Table of elastic constant C12, Poisson's ratio and longitudinal speed of sound for crystals of four elements

The table covers 10 crystals of four elements. Their elastic constant C12, Poisson's ratio and longitudinal speed of sound were not measured but calculated, using MACE-MPA-0 as implemented in MACE.

| crystal | structure | C12 (GPa) | Poisson's ratio | longitudinal speed of sound (km/s) |
|---|---|---|---|---|
| SnPb2SeS2 | P3m1 | 29 | 0.31 | 3.218 |
| Mg6TeSe4S | P3m1 | 38 | 0.34 | 4.654 |
| NaHf2BiO6 | R3 | 93 | 0.26 | 5.058 |
| CaMgHf2P4 | P4/mmm | 27 | 0.24 | 5.430 |
| ScIn2BiO6 | P-3m1 | 132 | 0.35 | 5.507 |
| Li2MnCoP2 | P-4m2 | 51 | 0.24 | 5.759 |
| Lu2ScAlO6 | P4/mmm | 141 | 0.26 | 6.492 |
| La2TiGaO6 | P4/mmm | 133 | 0.31 | 6.783 |
| Ca2TiTaO6 | Fm-3m | 99 | 0.32 | 7.213 |
| Mg3AlGaO6 | R3m | 153 | 0.37 | 7.574 |

A higher longitudinal speed of sound tended to go with a higher elastic constant C12 in this table. An example that did not follow was CaMgHf2P4 against Mg6TeSe4S. The longitudinal speed of sound was 5.430 km/s for CaMgHf2P4 and 4.654 km/s for Mg6TeSe4S, yet the elastic constant C12 of CaMgHf2P4 (27 GPa) was lower than that of Mg6TeSe4S (38 GPa). The 6 crystals that contain oxygen averaged 125 GPa in elastic constant C12, while all other crystals averaged 36 GPa. Although CaMgHf2P4 and ScIn2BiO6 were close in longitudinal speed of sound, at 5.430 km/s and 5.507 km/s, their elastic constants C12 of 27 GPa and 132 GPa were clearly apart.